### Results for crystals of three elements: minimum direct gap and effective electron mass

The table below lists the minimum direct gap and effective electron mass of 9 crystals of three elements, which I calculated with WC in GPAW 26.7.0. For the structures I relied on a prior relaxation with PBE, a separate method from the one behind these numbers. I have included the mean atomic mass, but it was not calculated in the same sense as the other columns. It comes from the formula alone.

| crystal | structure | minimum direct gap (eV) | mean atomic mass (u) | electron mass (mₑ) |
|---|---|---|---|---|
| Na3NbO8 | I-42m | 2.763 | 24.16 | 2.41 |
| LuTaO4 | P2_1 | 3.262 | 69.99 | 1.83 |
| Si2SnO6 | C2 | 3.382 | 30.10 | 0.61 |
| Ag2Si2O5 | P2 | 1.466 | 39.10 | 0.58 |
| Si2GeO6 | C2 | 4.743 | 24.98 | 0.55 |
| NbAlC2 | P6_3mc | 1.105 | 35.98 | 0.49 |
| MgGeO3 | C2/m | 2.640 | 28.99 | 0.34 |
| Zn4Te3Se | P3m1 | 0.482 | 90.41 | 0.07 |
| ZnCdTe2 | R3m | 0.506 | 108.25 | 0.05 |

Broadly, I see minimum direct gap and effective electron mass rising and falling together here, in the sense that a larger minimum direct gap tends to come with a larger effective electron mass. Compare Si2GeO6 and Na3NbO8. The minimum direct gap is 4.743 eV for Si2GeO6 and 2.763 eV for Na3NbO8, the effective electron mass 0.55 mₑ and 2.41 mₑ. Here the crystal with the larger minimum direct gap has the smaller effective electron mass, contrary to the trend. The mean effective electron mass is 1.05 mₑ for the 6 crystals that contain oxygen and 0.20 mₑ for all others. Of the crystals in the table, Na3NbO8 has the largest effective electron mass (2.41 mₑ) and ZnCdTe2 the smallest (0.05 mₑ).